## Table of gap between filled and empty levels and maximum atomic spin moment for point defects in crystals that contain silicon

The calculations covered 8 point defects in crystals that contain silicon. They were done in VASP 6.6.1 with HSE06. The table records the gap between filled and empty levels and maximum atomic spin moment for each. The crystal structures had been relaxed with PBE before these calculations.

| crystal | crystal structure | defect | gap between filled and empty levels (eV) | max. spin moment of an atom (μB) |
|---|---|---|---|---|
| Si3Sn | R3m | P-doped, cell of 28 atoms | 0.287 | 0.1 |
| Si3N4 | P6_3/m | N vacancy (site 1 of 2), cell of 27 atoms | 0.000 | 0.1 |
| SiGeO4 | I-4 | Al-doped, +2.25% biaxial strain in the (001) plane, cell of 24 atoms | 0.000 | 0.2 |
| SiO2 | P3_221 | 16.7% Al | 0.000 | 0.2 |
| Si2GeN4 | Pm | S-doped, cell of 28 atoms | 1.114 | 0.2 |
| Si3Ge3N8 | C2 | N vacancy (site 4 of 4), cell of 27 atoms | 0.832 | 0.2 |
| HfSiC2 | R3m | Y-doped, +2.25% biaxial strain in the (0001) plane, cell of 28 atoms | 1.085 | 0.4 |
| SnSiO4 | C222_1 | F-doped, cell of 24 atoms | 1.855 | 0.5 |

We saw a tendency in the table. Where the gap between filled and empty levels was larger, the maximum atomic spin moment was mostly larger too. Compare P-doped Si3Sn with Al-doped SiGeO4. The gap between filled and empty levels of P-doped Si3Sn was 0.287 eV, that of Al-doped SiGeO4 was 0.000 eV. The maximum atomic spin moment came to 0.1 μB and 0.2 μB. So the maximum atomic spin moment of P-doped Si3Sn was smaller, against the tendency.